# Distance to the site's neighbours and change in volume per atom of point defects in crystals that contain tungsten

The values below are calculated, not measured. They give the distance to the site's neighbours and change in volume per atom of 8 point defects in crystals that contain tungsten, from rev-vdW-DF2 runs in VASP.

| crystal | crystal structure | defect | mean distance to neighbours (Å) | change in volume (%) |
|---|---|---|---|---|
| WMoS4 | P-6m2 | 6.25% Cl | 2.526 | 0.10 |
| W2Te3S | P3m1 | Cl-doped, cell of 24 atoms | 2.560 | 0.37 |
| NbWTe4 | P-6m2 | 25% I | 2.822 | -0.44 |
| TaWTe2Se2 | P-6m2 | Nb-doped, cell of 24 atoms | 2.795 | 1.01 |
| WMoTeS3 | P3m1 | P-doped, cell of 24 atoms | 2.454 | -0.85 |
| ReW2MoSe8 | Pmm2 | Cl-doped, cell of 24 atoms | 2.501 | -1.27 |
| NbW3Se6S2 | P3m1 | Br-doped, cell of 36 atoms | 2.636 | -0.75 |
| WTeSe | P-6m2 | Bi-doped, −0.5% biaxial strain in the (0001) plane, cell of 24 atoms | 3.063 | 5.67 |

The change in volume per atom is largest for Bi-doped WTeSe (5.67 %) and smallest for Cl-doped ReW2MoSe8 (-1.27 %). In most cases, a crystal with a larger distance to the site's neighbours also has a larger change in volume per atom. This is a tendency, not a law. Cl-doped W2Te3S and NbWTe4 with 25% I are a counterexample. With 2.822 Å against 2.560 Å, NbWTe4 with 25% I has the larger distance to the site's neighbours. But its change in volume per atom is smaller: -0.44 %, against 0.37 % for Cl-doped W2Te3S. The same happens with Br-doped NbW3Se6S2 and WMoS4 with 6.25% Cl. Here Br-doped NbW3Se6S2 has the larger distance to the site's neighbours (2.636 Å, while WMoS4 with 6.25% Cl has 2.526 Å). Still, Br-doped NbW3Se6S2 has the smaller change in volume per atom: -0.75 % against 0.10 %.